Listed below are the bulk modulus, shear modulus and volume per atom of 9 crystals that contain strontium, as calculated with PET-OMAD-S in UPET 0.3.1. Mean atomic masses are derived from the formulas and do not come from the calculations.

| crystal | structure | mean atomic mass (u) | bulk modulus (GPa) | shear modulus (GPa) | volume per atom (Å³) |
|---|---|---|---|---|---|
| SrPb2 | CdI2 type | 167.3 | 31 | 11.97 | 33.796 |
| SrSn3Te4 | Pm-3m | 119.3 | 42 | 21.33 | 32.497 |
| Sr3CaPb12 | Im-3m | 174.3 | 38 | 15.66 | 29.853 |
| Sr5Br8Cl2 | P4/n | 76.5 | 29 | 14.20 | 29.793 |
| SrAg | P4/mmm | 97.7 | 31 | 16.77 | 28.352 |
| Sr3BiN | Pm-3m | 97.2 | 49 | 42.71 | 27.633 |
| BaSrPt2As2 | P-6m2 | 127.5 | 73 | 25.44 | 24.292 |
| SrZn2Cu3 | P6/mmm | 68.2 | 78 | 33.72 | 16.269 |
| SrCa3Zn2W2O12 | P1 | 44.9 | 147 | 59.47 | 11.790 |

Of all entries, SrCa3Zn2W2O12 has the highest shear modulus (59.47 GPa) and SrPb2 the lowest (11.97 GPa). A higher bulk modulus usually goes with a higher shear modulus in this table, with some exceptions. Not every pair follows this. SrPb2 has a higher bulk modulus than Sr5Br8Cl2, 31 GPa against 29 GPa, yet its shear modulus is lower: 11.97 GPa against 14.20 GPa.